# Table of minimum direct gaps: crystals of space group P3m1

Using PySCF at the PBE0 level, I obtained the minimum direct gaps of 10 crystals of space group P3m1, as listed below. I did not relax the structures again, as this had been done beforehand with PBEsol. I did not calculate the mean atomic mass. It is fixed by the chemical formula alone.

```
crystal    minimum direct gap (eV)  mean atomic mass (u)
GaAlSb2                        1.5                 85.06
In2AsP                         1.4                 83.88
GaIn2AsP2                      1.3                 72.71
Ca2AsI                         3.5                 70.49
Ga2AsP                         2.3                 61.34
LiInS2                         2.3                 46.47
Al2AsP                         3.4                 39.96
YAlN2                          4.3                 35.98
Si3SnC4                        4.4                 31.38
AlBN2                          7.3                 16.45
```

In this table AlBN2 has the largest minimum direct gap, 7.3 eV, and GaIn2AsP2 the smallest, 1.3 eV. In most cases, the crystal with the larger minimum direct gap has the lower mean atomic mass. I note an exception in GaAlSb2 and GaIn2AsP2: GaAlSb2 has the larger minimum direct gap (1.5 eV, against 1.3 eV for GaIn2AsP2), while its mean atomic mass of 85.06 u is higher than the 72.71 u of GaIn2AsP2. Split into two groups, the table gives a mean minimum direct gap of 1.7 eV for the 3 crystals that contain indium and 3.8 eV for all others. Down the group, the minimum direct gap drops at every step: Al2AsP 3.4 eV, Ga2AsP 2.3 eV, In2AsP 1.4 eV.